Below are the maximum atomic spin moment and gap between filled and empty levels of 6 point defects in crystals that contain tungsten. All values come from PBE calculations run in SIESTA 5.4.2. These results rest on structures relaxed earlier with PBEsol.

```
crystal,crystal structure,defect,max. spin moment of an atom (μB),gap between filled and empty levels (eV)
Ba2CaWO6,I4/m,"Ba vacancy, cell of 39 atoms",0.138,0.00
WMoO6,P4mm,16.7% N,0.602,0.00
Li2ZrWO6,R3,"Li vacancy (6-fold site), cell of 39 atoms",0.111,0.00
WO3,ReO3 type,"H interstitial, cell of 33 atoms",0.769,0.04
W3MoO12,P4,"H interstitial, cell of 33 atoms",0.713,0.19
ZnWO4,P2/c,"F interstitial, cell of 25 atoms",0.630,1.06
```

With some exceptions, the crystals whose gap between filled and empty levels is larger also show a larger maximum atomic spin moment. Against this trend, the F interstitial in ZnWO4 has a larger gap between filled and empty levels than the H interstitial in WO3 (1.06 eV and 0.04 eV), but its maximum atomic spin moment of 0.630 μB is smaller than the 0.769 μB of the H interstitial in WO3.